**Results for point defects in crystals that contain aluminium: calculated outward shift of the neighbours, defect formation energy, maximum shift of a host atom and density of states near the Fermi level**

The 10 point defects in crystals that contain aluminium considered here were each calculated with PBE, using CP2K, and their outward shift of the neighbours, defect formation energy, maximum shift of a host atom and density of states near the Fermi level are collected in the table.

| crystal | crystal structure | defect | mean outward shift of neighbours (Å) | defect formation energy (eV) | max. shift of a host atom (Å) | DOS within 0.4 eV of the Fermi level (states/eV per atom) |
|---|---|---|---|---|---|---|
| GaAlP2 | P4/mmm | Al-on-P antisite (next to 4 Al and 2 Ga), cell of 32 atoms | 0.18 | 1.170 | 0.2 | 0.4 |
| Al2CoRu | Heusler | Al-on-Co antisite, cell of 32 atoms | 0.11 | 0.646 | 0.1 | 0.3 |
| LaAlRu | Imma | Ru vacancy, +2.25% biaxial strain in the (001) plane, cell of 23 atoms | 0.07 | 0.888 | 0.2 | 0.7 |
| ScAl2 | cubic Laves | Al-on-Sc antisite, cell of 24 atoms | 0.01 | 2.469 | 0.1 | 0.5 |
| BaAl9Fe2 | P6/mmm | Fe vacancy, cell of 23 atoms | 0.00 | 1.357 | 0.1 | 0.4 |
| SrAl4 | I4/mmm | Sr vacancy, cell of 24 atoms | -0.02 | 2.651 | 0.1 | 0.3 |
| AlGaNi2 | Heusler | Ga vacancy, cell of 31 atoms | -0.02 | 1.758 | 0.0 | 0.5 |
| CaAl2 | cubic Laves | Ca vacancy, cell of 23 atoms | -0.02 | 1.067 | 0.2 | 0.5 |
| TiNb2Al9 | C2/m | Nb vacancy, cell of 35 atoms | -0.03 | 2.543 | 0.2 | 0.3 |
| TiAl4Cu | Cmmm | Ti-on-Al antisite (site 5 of 5), cell of 24 atoms | -0.06 | 0.629 | 0.2 | 0.5 |

Among the crystals in the table, the Al-on-P antisite in GaAlP2 has the largest outward shift of the neighbours, at 0.18 Å, and the Ti-on-Al antisite in TiAl4Cu has the smallest outward shift of the neighbours, at -0.06 Å. The data do not indicate a systematic dependence of the outward shift of the neighbours on the defect formation energy. All defects are taken as neutral. Their energies are given for atoms exchanged with the pure elements.